### Table of formation energy and mean nearest-neighbour distance for crystals that contain tantalum

We now look at 11 crystals that contain tantalum. Their formation energy and mean nearest-neighbour distance, as given below, come from r2SCAN+rVV10 calculations carried out in VASP 6.6.1.

| crystal | structure | formation energy (eV/atom) | mean nearest-neighbour distance (Å) |
|---|---|---|---|
| TaTeS | P-6m2 | −0.758 | 2.6400 |
| Ta6SnPb | Pm-3 | 0.054 | 2.7188 |
| TaReTeS3 | P3m1 | −0.696 | 2.4818 |
| TiTaAl2 | P4/mmm | −0.364 | 2.8186 |
| Ta4TeS7 | R3m | −1.147 | 2.4949 |
| TiTaSn2O6 | Pmm2 | −2.390 | 2.0010 |
| TaS2 | P6_3/mmc | −1.261 | 2.4705 |
| TaAl3 | I4/mmm | −0.368 | 2.7080 |
| Ta2ZnS4 | P-3m1 | −1.056 | 2.4761 |
| Ta2N | R-3m | −0.901 | 2.1909 |
| HfTaSi2 | P4/mmm | −0.316 | 2.6042 |

- Crystals with a higher formation energy mostly have a larger mean nearest-neighbour distance as well, although this is a tendency rather than a strict rule.
- An exception appears with Ta2N and Ta4TeS7. The mean nearest-neighbour distance of Ta2N is smaller (2.1909 Å, against 2.4949 Å for Ta4TeS7), even though Ta2N has the higher formation energy (−0.901 eV/atom, against −1.147 eV/atom).
- The highest formation energy in the table belongs to Ta6SnPb (0.054 eV/atom). The lowest formation energy belongs to TiTaSn2O6 (−2.390 eV/atom).